The following data cover 8 crystals that contain zinc. For each crystal they give the formation energy, band gap and mean nearest-neighbour distance, calculated with vdW-DF-cx in SIESTA 5.4.2.

| crystal | formation energy (eV/atom) | band gap (eV) | mean nearest-neighbour distance (Å) |
|---|---|---|---|
| Mg2Zn5O7 (R3m) | -2.02 | 1.2 | 1.9810 |
| ZnPbS2 (Cm) | -0.66 | 0.9 | 2.4387 |
| MgZn2Ge3O6 (P3m1) | -1.38 | 0.8 | 2.0410 |
| ZnSnO3 (Amm2) | -1.40 | 0.5 | 1.9936 |
| ZnCdSb4 (F222) | 0.10 | 0.0 | 2.7843 |
| Hf3Zn (Pmm2) | -0.02 | 0.0 | 2.9760 |
| ZnAu (R-3m) | -0.13 | 0.0 | 2.7559 |
| ZnSn2SeS2 (Imm2) | -0.40 | 0.0 | 2.5089 |

In most cases, a larger band gap goes with a lower formation energy. ZnPbS2 runs against this tendency when compared with ZnSnO3. Its band gap is larger, with 0.9 eV as opposed to 0.5 eV. Its formation energy, however, is higher, with -0.66 eV/atom as opposed to -1.40 eV/atom.